Calculated band gaps of crystals of space group I-42m

The table below gives the band gaps of 6 crystals of space group I-42m, which I calculated with r2SCAN in VASP. I took the structures from an earlier relaxation at the PBEsol level. The mean atomic mass is not a calculated result but follows directly from the formula.

| crystal | band gap (eV) | mean atomic mass (u) |
|---|---|---|
| Al2GaPN4 | 0.0 | 26.34 |
| BaSrPb2S6 | 0.0 | 83.17 |
| NiCu2SnS4 | 0.0 | 54.09 |
| NaAg2SbTe4 | 0.5 | 108.86 |
| MgZn3Te4 | 2.1 | 91.36 |
| ScZr2AgO6 | 2.5 | 43.13 |

For these crystals, mean atomic mass and band gap appear unrelated.